Below are the band gaps of 10 crystals of space group Pa-3. They come from LDA calculations in FLEUR. The structures come from an earlier relaxation with r2SCAN. Mean atomic masses are taken from the formula alone. Band gaps calculated with LDA tend to be too small.

```
crystal  mean atomic mass (u)  band gap (eV)
RhTe2                  119.37           0.00
ZnO2                    32.46           2.17
PtSb2                  146.20           0.00
PdSe2                   88.12           0.00
PdTe2                  120.54           0.00
SiO2                    20.03           4.50
PtP2                    85.68           1.05
IrTe2                  149.14           0.00
MgH2                     8.77           2.25
SnO2                    50.24           0.82
```

The 3 crystals that contain oxygen have a mean band gap of 2.50 eV. The others have a mean of 0.47 eV. Mean atomic mass and band gap mostly run in opposite directions. A higher mean atomic mass usually comes with a smaller band gap. An exception is SiO2. Its mean atomic mass of 20.03 u is higher than the 8.77 u of MgH2. Its band gap of 4.50 eV is larger than the 2.25 eV of MgH2.